Crystals with the cubic Laves structure compared by lattice parameter a and density

We calculated the lattice parameter a and density of 12 crystals with the cubic Laves structure. The method was WC, and the runs were done in GPAW 26.7.0.

```
crystal   a (Å)  density (g/cm³)
ZrCr2    7.0603            7.369
YAl2     7.8121            3.981
ZrMo2    7.5418            8.768
YPt2     7.6115           14.432
LaIr2    7.6573           15.484
RbBi2    9.5415            7.699
CsBi2    9.6436            8.160
YIr2     7.5041           14.881
ZrCo2    6.8197            8.758
SrIr2    7.6606           13.949
Au2Pb    7.9951           15.625
NaBi2    9.3137            7.250
```

Au2Pb has the highest density here, 15.625 g/cm³. YAl2 has the lowest, 3.981 g/cm³. Sorting by density does not sort the lattice parameter a. The two look unrelated in this set of crystals. Group the crystals. The 3 that contain iridium have a mean density of 14.771 g/cm³. The remaining ones have a mean of 9.116 g/cm³. The density of ZrCr2 is 7.369 g/cm³. That of NaBi2 is 7.250 g/cm³, nearly the same. But their lattice parameter a values, 7.0603 Å and 9.3137 Å, are clearly apart.